### Table of density and lattice parameter a for crystals with the zinc-blende structure

For 11 crystals with the zinc-blende structure, density and lattice parameter a as calculated with PBEsol using the unnamed plane-wave code. Mean atomic mass: from the formula, not from the calculations.

```
crystal  density (g/cm³)  a (Å)  mean atomic mass (u)
SnTe                4.60   7.08                   123
CdTe                5.83   6.49                   120
CdS                 4.86   5.82                    72
GaAs                5.30   5.66                    72
BiB                 8.99   5.46                   110
ZnS                 4.21   5.36                    49
InN                 6.90   4.99                    64
MnS                 4.87   4.91                    43
BAs                 5.25   4.77                    43
CuO                 6.00   4.45                    40
CoO                 6.04   4.35                    37
```

Mostly, a crystal with a higher mean atomic mass also has a larger lattice parameter a. Against the trend, BiB has a higher mean atomic mass than CdS, 110 u against 72 u, while its lattice parameter a of 5.46 Å is smaller than the 5.82 Å of CdS.